Listed here are 9 crystals with the cubic perovskite structure together with their band gap, density and lattice parameter a. The values were computed with PBEsol in SIESTA.

```
crystal  band gap (eV)  density (g/cm³)  a (Å)
AgMoO3           0.000             7.19   3.88
KCdF3            3.050             4.08   4.39
LiNbO3           1.535             4.03   3.93
AgNbO3           1.279             6.71   3.95
MgMnO3           0.000             4.25   3.68
TaAgO3           1.693             9.12   3.94
SrHfO3           3.649             7.57   4.10
KSrH3            1.634             2.25   4.57
PbZrO3           2.281             8.05   4.15
```

The data show that a larger band gap is usually found alongside a larger lattice parameter a. Compared with SrHfO3, KSrH3 has a larger lattice parameter a, 4.57 Å against 4.10 Å. Its band gap, however, is smaller: 1.634 eV against 3.649 eV.